The table lists the gap between filled and empty levels and defect formation energy of 10 point defects in crystals that contain silicon. All values were calculated with PBE in CP2K.

| crystal | crystal structure | defect | gap between filled and empty levels (eV) | defect formation energy (eV) |
|---|---|---|---|---|
| SiGe | Pmma | Si-on-Ge antisite, cell of 32 atoms | 0.3 | −0.04 |
| Si3Ge2 | R3m | Si-on-Ge antisite (next to 4 Ge), cell of 40 atoms | 0.6 | 0.06 |
| Si3Ge5 | P3m1 | Ge-on-Si antisite (site 1 of 3), cell of 32 atoms | 0.2 | 0.07 |
| Si3Ge13 | Cm | H interstitial, cell of 33 atoms | 0.0 | 1.11 |
| Si13Ge3 | Cm | H interstitial, cell of 33 atoms | 0.0 | 1.56 |
| Si3GeSn2N8 | C2 | Ge-on-Si antisite (site 1 of 2), cell of 28 atoms | 1.7 | 2.63 |
| Si3Ge3N8 | Pm | N vacancy (site 5 of 8), cell of 27 atoms | 0.0 | 2.75 |
| Si5Ge | P3m1 | Ge interstitial, cell of 37 atoms | 0.1 | 3.36 |
| Si | diamond | Si vacancy, cell of 53 atoms | 0.0 | 3.53 |
| SiO2 | P6_322 | O vacancy (site 1 of 2), cell of 35 atoms | 5.3 | 4.95 |

Knowing the defect formation energy of a crystal in this table says little about its gap between filled and empty levels.